Using UPET 0.3.1 at the PET-OMat-S level, we obtain the maximum zone-centre phonon frequency without LO shift, longitudinal speed of sound and density for 8 crystals of space group P3m1. The table below summarizes them.

| crystal | max. phonon at Γ, no LO shift (cm⁻¹) | longitudinal speed of sound (km/s) | density (g/cm³) |
|---|---|---|---|
| TiSi3C4 | 846.1 | 10.07 | 3.3 |
| Ti2AlW2C3 | 694.3 | 6.57 | 9.1 |
| AlWCN | 723.8 | 5.90 | 8.2 |
| Co5Ni2Cu | 283.4 | 5.62 | 9.0 |
| NiIrRu | 244.7 | 5.57 | 14.7 |
| Ta3VN2 | 565.4 | 5.19 | 13.4 |
| CoCuPdSn | 269.0 | 3.66 | 8.6 |
| Ag2AuSb | 145.1 | 2.84 | 10.9 |

As a rule, though not without exception, the crystals with the higher longitudinal speed of sound also show the higher maximum zone-centre phonon frequency without LO shift. One exception concerns Ti2AlW2C3 and AlWCN: Ti2AlW2C3 has the higher longitudinal speed of sound, 6.57 km/s compared with 5.90 km/s, but its maximum zone-centre phonon frequency without LO shift, 694.3 cm⁻¹, is lower than the 723.8 cm⁻¹ of AlWCN.